Formation energies computed for a set of crystals that contain silicon

For 8 crystals that contain silicon, the formation energies were calculated with PBE in Quantum ESPRESSO and are given in the table. The mean atomic mass is given by the composition and needs no calculation.

| crystal | structure | formation energy (eV/atom) | mean atomic mass (u) |
|---|---|---|---|
| SnSiO4 | F222 | -1.970 | 35 |
| Hf2MoSiN4 | P4mm | -0.832 | 67 |
| Co4PdSi10 | I4/mmm | -0.411 | 42 |
| Ta2WMoSi8 | Cmm2 | -0.404 | 72 |
| Ni3PtSi8 | R-3m | -0.350 | 50 |
| Ni3RuSi8 | R-3m | -0.346 | 42 |
| VWSi2C4 | P3m1 | 0.182 | 42 |
| Si2Ge3C3 | P3m1 | 0.427 | 39 |

Among these crystals, the formation energy is highest for Si2Ge3C3 (0.427 eV/atom) and lowest for SnSiO4 (-1.970 eV/atom). Within this table, the formation energy cannot be read from the mean atomic mass.